Results for crystals of space group Pm-3m: lattice parameter a and density

The table below lists the lattice parameter a and density of 8 crystals of space group Pm-3m, which I calculated with PW91 in GPAW. The mean atomic mass in the table is not a result of the calculations but follows directly from the chemical formula.

| crystal | a (Å) | mean atomic mass (u) | density (g/cm³) |
|---|---|---|---|
| Zr3VC4 | 4.591 | 47 | 6.4 |
| Zr3NbC4 | 4.640 | 52 | 6.9 |
| Zr3TaC4 | 4.636 | 63 | 8.4 |
| Lu4Se3S | 5.576 | 121 | 9.3 |
| Pb4TeS3 | 6.163 | 132 | 7.5 |
| Pb4TeSe3 | 6.300 | 149 | 7.9 |
| Pb4Te3S | 6.434 | 155 | 7.8 |
| Pb4Te3Se | 6.470 | 161 | 7.9 |

As a rule, though with some exceptions, I find a larger lattice parameter a for crystals whose mean atomic mass is higher. For Zr3TaC4 and Zr3NbC4, the trend is reversed: Zr3TaC4 has the higher mean atomic mass of the two (63 u and 52 u), but the lattice parameter a of Zr3TaC4 (4.636 Å) is smaller than that of Zr3NbC4 (4.640 Å). The mean lattice parameter a is 4.622 Å among the 3 crystals that contain zirconium and 6.189 Å among the others.